Computed product of resistivity and mean free path, Drude plasma energy and minimum optical phonon frequency of crystals that contain nickel

Calculations with PBEsol in VASP gave the product of resistivity and mean free path, Drude plasma energy and minimum optical phonon frequency of 10 crystals that contain nickel, which are listed in the table.

```
crystal	structure	resistivity × mean free path (×10⁻¹⁶ Ω m²)	Drude plasma energy (eV)	min. optical phonon at Γ (cm⁻¹)
AlCoNi	half-Heusler	8.893	5.41	226
FeNi	P4/mmm	6.930	6.40	212
FeCoNi	I4mm	6.346	6.02	166
Ni2Pt	I4/mmm	4.776	6.81	144
MgNi3C	Pm-3m	11.172	3.37	137
Al3Ni	Pmmm	7.687	7.79	134
LuNi2B2C	I4/mmm	9.690	4.68	111
NiRh2Ru	P3m1	5.131	6.38	103
CoNiPt	P3m1	5.992	6.65	93
Al3CoNiPt	P4mm	12.016	5.14	84
```

The minimum optical phonon frequency and the product of resistivity and mean free path showed no clear relation in this table. The 3 crystals that contain platinum had a mean minimum optical phonon frequency of 107 cm⁻¹, the others one of 156 cm⁻¹.